## Crystals that contain lead: density, density of states near the Fermi level and Fermi velocity

This table covers 6 crystals that contain lead. Its columns give the density, density of states near the Fermi level and Fermi velocity, computed with LDA using SIESTA.

| crystal | structure | density (g/cm³) | DOS within 0.2 eV of the Fermi level (states/eV per atom) | mean Fermi velocity (×10⁵ m/s) |
|---|---|---|---|---|
| GePbBiAs | R3m | 8.4 | 0.32 | 10.599 |
| GePbSeC | R3m | 7.9 | 0.35 | 8.101 |
| Ge2PbC | P3m1 | 8.0 | 0.47 | 7.100 |
| GePbCS | R3m | 7.4 | 0.47 | 5.633 |
| PtPb2 | fluorite | 13.6 | 0.48 | 8.915 |
| SnPb | R-3m | 9.6 | 0.50 | 13.739 |

In the table, PtPb2 has the highest density. That value is 13.6 g/cm³. At the other end sits GePbCS, with 7.4 g/cm³. Put the density next to the Fermi velocity. Where the density is higher, the Fermi velocity is mostly higher as well. Ge2PbC and GePbSeC break the pattern. The density of Ge2PbC is higher: 8.0 g/cm³ against 7.9 g/cm³. But its Fermi velocity is lower: 7.100 ×10⁵ m/s against 8.101 ×10⁵ m/s. Look at the 3 crystals that contain carbon. On average their density is 7.8 g/cm³. For the rest it is 10.5 g/cm³.